# Crystals that contain iron and their degree of spin polarisation near the Fermi level, Fermi velocity and maximum atomic spin moment

The table holds 9 crystals that contain iron. It lists their degree of spin polarisation near the Fermi level, Fermi velocity and maximum atomic spin moment. FLEUR was used to compute these with PBEsol. The mean atomic mass is a property of the formula. The calculations do not produce it.

```
crystal           degree of spin polarisation (%)  mean atomic mass (u)  mean Fermi velocity (×10⁵ m/s)  max. spin moment of an atom (μB)
Fe2PdPt (I4/mmm)                               44                 103.3                           4.474                             2.904
Fe3Ni (P4/mmm)                                 54                  56.6                           2.375                             2.616
Mn2FeNi (P4/mmm)                               27                  56.1                           2.361                             2.709
FeNi2Pt (Pmmm)                                 55                  92.1                           2.702                             2.853
FeCoB2 (Amm2)                                  30                  34.1                           2.046                             0.863
MnFeCoNi (Pmmm)                                39                  57.1                           2.459                             1.663
FeCoPd2 (Pmmm)                                 72                  81.9                           2.751                             2.963
SrFeO2 (P4/mmm)                                62                  43.9                           3.570                             2.713
FeNi2Pt (Cmmm)                                 60                  92.1                           2.761                             2.938
```

Fe2PdPt has the highest Fermi velocity in the table, at 4.474 ×10⁵ m/s. FeCoB2 has the lowest, at 2.046 ×10⁵ m/s. Crystals with a larger maximum atomic spin moment mostly have a higher Fermi velocity as well. This is a tendency, not a strict rule. Mn2FeNi and MnFeCoNi go against this tendency. Mn2FeNi has the larger maximum atomic spin moment, 2.709 μB against 1.663 μB. Yet its Fermi velocity is lower, 2.361 ×10⁵ m/s against 2.459 ×10⁵ m/s.